Crystals of space group Im-3m compared by net spin moments per atom

This table gives net spin moments per atom for 15 crystals of space group Im-3m. None of these values are measured. They come from PBE calculations carried out in FLEUR MaX-R8.1. Structural relaxation was done beforehand with PBEsol. The mean atomic mass in the table is not a result of the calculations. It follows directly from the formula.

| crystal | mean atomic mass (u) | net moment per atom (μB) |
|---|---|---|
| MnGa4 | 66.77 | 0.0 |
| Al4CoNi3 | 42.87 | 0.1 |
| Li4Ti3Nb | 33.03 | 0.1 |
| Ti4Al6Co7 | 45.05 | 0.1 |
| Ti3Ru5 | 81.12 | 0.2 |
| FeMo7 | 90.94 | 0.2 |
| Ti4FeCo3 | 53.01 | 0.3 |
| Cu3Ru5 | 87.00 | 0.4 |
| Ni7Ru | 63.99 | 0.5 |
| Ti3Fe5 | 52.85 | 0.5 |
| Mn3AlIr4 | 120.08 | 1.5 |
| Mn3AlCo4 | 53.44 | 1.5 |
| Co7Ru | 64.20 | 1.7 |
| Fe7Ru | 61.50 | 2.1 |
| Fe7Co | 56.23 | 2.2 |

Fe7Co has the largest net spin moment per atom in the table (2.2 μB), and MnGa4 the smallest (0.0 μB). In this table there is no clear relation between the net spin moment per atom and the mean atomic mass. Of the crystals in the table, 5 contain titanium. Their mean net spin moment per atom is 0.2 μB, while the others average 1.0 μB.